Results for point defects in crystals that contain indium: density of states near the Fermi level and defect formation energy

In this table you will find 12 point defects in crystals that contain indium. I computed their density of states near the Fermi level and defect formation energy with PBEsol, running the unnamed code.

```
crystal         crystal structure                                             defect  DOS within 0.4 eV of the Fermi level (states/eV per atom)  defect formation energy (eV)
GaIn3Sb2As2                    Pm                  In interstitial, cell of 33 atoms                                                        0.4                           1.1
Ga4In2Sb3P3                  Pmm2  Ga-on-Sb antisite (site 2 of 2), cell of 24 atoms                                                        0.2                           0.8
InSnPBr                       R3m                       Sn vacancy, cell of 27 atoms                                                        0.4                           0.6
YIn5Co                     P4/mmm                 In-on-Y antisite, cell of 28 atoms                                                        0.5                           3.1
In2Ru                        Fddd                       Ru vacancy, cell of 23 atoms                                                        0.3                           0.9
MnInCu4                    P6_3mc                Mn-on-In antisite, cell of 36 atoms                                                        0.5                           1.3
In4AgSbSe8                    R3m  Sb-on-In antisite (4-fold site), cell of 28 atoms                                                        0.1                           1.1
In4As2PN                      R3m         As vacancy (site 1 of 2), cell of 31 atoms                                                        0.2                           1.6
Ba4Mg2In2Si3Ge               Fmm2                  Mg interstitial, cell of 25 atoms                                                        0.4                           0.1
Li4InAg2Bi                    R3m  Bi-on-Li antisite (site 4 of 4), cell of 32 atoms                                                        0.2                           1.2
Nb15In                      Pm-3m                   O interstitial, cell of 33 atoms                                                        1.0                          -3.5
Hf2InN                   P6_3/mmc                Hf-on-In antisite, cell of 32 atoms                                                        0.4                           0.8
```

In this set, the density of states near the Fermi level and the defect formation energy appear to vary independently of each other. The defect formation energy ranges from -3.5 eV for the O interstitial in Nb15In up to 3.1 eV for the In-on-Y antisite in YIn5Co.

For the defect energies, atoms are exchanged with the pure elements, and the defects are neutral.